Listed here are 6 crystals of space group Amm2 that contain tin together with their density, formation energy and lattice parameter a, each calculated with LDA in the unnamed code. LDA usually gives volumes slightly smaller than measured, and so densities slightly too high.

```
crystal      density (g/cm³)  formation energy (eV/atom)  a (Å)
Ba2GeSn5                6.84                     −0.5186  5.259
Ba2Ge5Sn                6.25                     −0.4426  5.115
CaGeSnPb5O2             9.32                     −0.6222  5.046
Sr5CaGeSnO2             4.86                     −1.6837  4.974
CaMg5GeSnO2             4.01                     −1.3136  4.248
Cu3Au3Sn2              13.13                     −0.0086  4.239
```

Within this set, the formation energy shows no evident dependence on the lattice parameter a. Of the crystals in the table, Ba2GeSn5 has the largest lattice parameter a (5.259 Å) and Cu3Au3Sn2 the smallest (4.239 Å).